## Calculated lattice parameter a and density: crystals with the spinel structure

Here you find 15 crystals with the spinel structure. For each of them, the lattice parameter a and density were calculated with CHGNet 0.3.0 in the chgnet package, and the table shows the results.

| crystal | a (Å) | density (g/cm³) |
|---|---|---|
| MgTi2O4 | 8.52 | 3.948 |
| Ti2MnO4 | 8.65 | 4.413 |
| ZnAl2O4 | 8.18 | 4.457 |
| AlFe2O4 | 8.37 | 4.587 |
| FeNi2S4 | 9.38 | 4.856 |
| Y2CdSe4 | 11.82 | 4.870 |
| Co2NiS4 | 9.33 | 4.986 |
| CdAl2O4 | 8.47 | 5.039 |
| Cr2HgS4 | 10.34 | 5.207 |
| Cr2CdSe4 | 10.87 | 5.511 |
| GeNi2O4 | 8.33 | 5.831 |
| Ni2CuO4 | 8.23 | 5.833 |
| Mn2ZnTe4 | 11.58 | 5.859 |
| CuRh2O4 | 8.62 | 6.911 |
| CaBi2O4 | 10.00 | 6.944 |

The density ranges from 3.948 g/cm³ for MgTi2O4 to 6.944 g/cm³ for CaBi2O4. The density and the lattice parameter a vary here without any evident relation to each other. Compare FeNi2S4 and Y2CdSe4. Their density is almost equal, at 4.856 g/cm³ and 4.870 g/cm³, while the lattice parameter a is 9.38 Å for FeNi2S4 and 11.82 Å for Y2CdSe4.